Listed below are 9 crystals of space group Cm with their Debye temperature, shear modulus and volume per atom, as computed with PET-OMAD-S in UPET.

| crystal | elastic Debye temperature (K) | shear modulus (GPa) | volume per atom (Å³) |
|---|---|---|---|
| Mg4ZnHgSe2S4 | 243.6 | 16.6 | 23.480 |
| YAl2InN4 | 402.6 | 39.3 | 13.463 |
| WMo2N3 | 645.1 | 205.1 | 9.846 |
| Na2In2SeS3 | 299.8 | 27.7 | 21.525 |
| SiGe11 | 329.9 | 40.4 | 22.516 |
| Al8AsP7 | 458.4 | 36.2 | 21.314 |
| Si3Ge5Sn2 | 305.9 | 33.6 | 23.865 |
| ZnCd6Te6Se | 168.1 | 14.9 | 32.385 |
| Mg4Zn2Te3S3 | 231.3 | 15.7 | 26.122 |

- Of the crystals listed, WMo2N3 has the highest shear modulus (205.1 GPa) and ZnCd6Te6Se the lowest (14.9 GPa).
- The table shows a tendency for the shear modulus to rise with the Debye temperature.
- Al8AsP7 departs from this tendency: its Debye temperature is higher than that of SiGe11 (458.4 K against 329.9 K), yet its shear modulus is lower (36.2 GPa against 40.4 GPa).